# Results for crystals that contain lithium: volume per atom and Poisson's ratio

Calculations with LDA in VASP 6.6.1 give the volume per atom and Poisson's ratio of 14 crystals that contain lithium. The table collects the results.

```
crystal       structure  volume per atom (Å³)  Poisson's ratio
Li2AgPd         Heusler                12.940           0.3770
LiFe3        Cu3Au type                10.124           0.3421
LiAlTe2            R-3m                23.125           0.2083
NaLi3H4           Pm-3m                 9.107           0.1172
LiCoIrSi          F-43m                10.817           0.2771
Li2Te      antifluorite                21.557           0.2249
Li2AuPd         Heusler                12.715           0.3562
LiMg          CsCl type                18.941           0.2306
Li3PSe4           I-42m                21.524           0.3746
LiAlAg2         Heusler                14.664           0.3191
Li3PSe2S2          Fmm2                19.858           0.3614
Li2Y        cubic Laves                21.764           0.3514
Li2MgTl         Heusler                17.648           0.2358
LiAg          CsCl type                14.214           0.3711
```

No clear connection between the Poisson's ratio and the volume per atom can be seen here. Among these crystals, the volume per atom of LiAlTe2 is largest, namely 23.125 Å³. That of NaLi3H4 is smallest, namely 9.107 Å³.